**Young's modulus and density of crystals that contain lead**

Below you'll find 21 crystals that contain lead with their Young's modulus and density. These are calculated values. The method was MACE-MPA-0, run in MACE.

```json
[
  {"crystal": "TiSiPb2O6", "structure": "Fm-3m", "Young's modulus (GPa)": 230.0, "density (g/cm³)": 8.425},
  {"crystal": "CaPbSe2", "structure": "R-3m", "Young's modulus (GPa)": 65.2, "density (g/cm³)": 5.898},
  {"crystal": "Ba2RuPbO6", "structure": "C2/m", "Young's modulus (GPa)": 120.5, "density (g/cm³)": 7.376},
  {"crystal": "PbBiSbO6", "structure": "P312", "Young's modulus (GPa)": 95.8, "density (g/cm³)": 7.271},
  {"crystal": "PbZrO3", "structure": "cubic perovskite", "Young's modulus (GPa)": 191.6, "density (g/cm³)": 7.725},
  {"crystal": "In3Ru2Pb", "structure": "Pmma", "Young's modulus (GPa)": 99.2, "density (g/cm³)": 9.332},
  {"crystal": "CuPbO2", "structure": "P4/mmm", "Young's modulus (GPa)": 99.6, "density (g/cm³)": 8.845},
  {"crystal": "Ge4SnPb", "structure": "P2_1", "Young's modulus (GPa)": 62.1, "density (g/cm³)": 6.108},
  {"crystal": "Si3GePb2C6", "structure": "P31m", "Young's modulus (GPa)": 211.3, "density (g/cm³)": 6.515},
  {"crystal": "Si2SnPbO8", "structure": "Pm", "Young's modulus (GPa)": 252.0, "density (g/cm³)": 6.582},
  {"crystal": "TaRuPb2O6", "structure": "P4/mmm", "Young's modulus (GPa)": 149.6, "density (g/cm³)": 9.786},
  {"crystal": "Pb2SeS", "structure": "P4/mmm", "Young's modulus (GPa)": 58.9, "density (g/cm³)": 7.566},
  {"crystal": "Si16Ge2SnPb", "structure": "Pm", "Young's modulus (GPa)": 95.0, "density (g/cm³)": 3.433},
  {"crystal": "PbSe", "structure": "rock salt", "Young's modulus (GPa)": 56.5, "density (g/cm³)": 7.863},
  {"crystal": "BaZr2PbO6", "structure": "Pmm2", "Young's modulus (GPa)": 167.8, "density (g/cm³)": 6.741},
  {"crystal": "GeSnPb5C5", "structure": "Cm", "Young's modulus (GPa)": 89.8, "density (g/cm³)": 8.802},
  {"crystal": "Li4HgRh2Pb", "structure": "R3m", "Young's modulus (GPa)": 47.2, "density (g/cm³)": 8.167},
  {"crystal": "ZnHgPb6Se8", "structure": "P2/m", "Young's modulus (GPa)": 36.7, "density (g/cm³)": 7.364},
  {"crystal": "Y2InPb5", "structure": "I4/mmm", "Young's modulus (GPa)": 39.7, "density (g/cm³)": 9.668},
  {"crystal": "MgSnPb4Te6", "structure": "P-3m1", "Young's modulus (GPa)": 52.4, "density (g/cm³)": 7.177},
  {"crystal": "Si4GeSn2PbO16", "structure": "Cm", "Young's modulus (GPa)": 279.6, "density (g/cm³)": 6.046}
]
```

Knowing the Young's modulus of a crystal here tells you little about its density.